The formation energy and lattice parameter a of crystals of the CsCl type

This table gives 13 crystals of the CsCl type and their formation energy and lattice parameter a. All values come from LAK calculations run in VASP 6.6.1.

```
crystal  formation energy (eV/atom)  a (Å)
AgW                            1.50   3.24
AuW                            1.06   3.24
SiSn                           0.93   3.49
CuW                            0.72   3.04
AlGa                           0.21   3.25
TaCu                           0.20   3.14
NbMo                          -0.12   3.27
LiZn                          -0.14   3.08
VRu                           -0.33   3.02
TiRh                          -0.74   3.14
AlRu                          -0.75   3.00
HfRu                          -0.95   3.27
LuIr                          -1.10   3.38
```

SiSn has the largest lattice parameter a in the table (3.49 Å). The smallest belongs to AlRu (3.00 Å). These crystals show no clear trend in the lattice parameter a with the formation energy. The table holds 3 crystals that contain ruthenium. The mean lattice parameter a is 3.10 Å for these and 3.23 Å for the rest.